Each of the 6 crystals of space group P4/mmm in the table has been treated with SCAN in VASP 6.6.1, and the mean nearest-neighbour distance, reflectance at 589 nm and density given there are the results of these calculations.

```
crystal	mean nearest-neighbour distance (Å)	reflectance at 589 nm (%)	density (g/cm³)
FeSi2	2.3314	45.8	5.1
FeRuSi4	2.3477	42.2	5.7
SrCaSn2O6	2.1843	10.6	5.8
RuSi2	2.3665	34.3	6.2
ZrVN2	2.2182	17.4	6.4
TaAg3	2.7457	58.9	12.1
```

The table shows a general tendency for the mean nearest-neighbour distance to rise with the reflectance at 589 nm, even if individual crystals depart from it. Counter to this trend, the reflectance at 589 nm of FeSi2 (45.8 %) is higher than that of RuSi2 (34.3 %), and yet the mean nearest-neighbour distance of FeSi2 (2.3314 Å) is smaller than that of RuSi2 (2.3665 Å).